Crystals that contain oxygen: calculated band gaps

This table holds the band gaps that I calculated for 7 crystals that contain oxygen. The calculations were done with r2SCAN0 in VASP. I took the crystal structures from a previous relaxation with PBE. The column with the mean atomic mass comes from the formulas, not from the calculations.

```
crystal                    band gap (eV)  mean atomic mass (u)
CaTiO3 (R3m)                         4.9                    27
Na2NiO2 (I4/mmm)                     5.3                    27
SiGe6O8 (P6_3mc)                     4.7                    39
BaTiO3 (cubic perovskite)            4.1                    47
Ba2ZrHfO6 (P4/mmm)                   6.0                    64
BaSrHf2O6 (Fm-3m)                    6.2                    68
HfTiPb2O6 (I4/m)                     4.6                    74
```

Comparing the band gap with the mean atomic mass, I find no consistent pattern. The mean band gap is 4.5 eV for the 3 crystals that contain titanium and 5.5 eV for those that do not. The results do not establish that all of these crystals can be made. Some of them are only known on paper.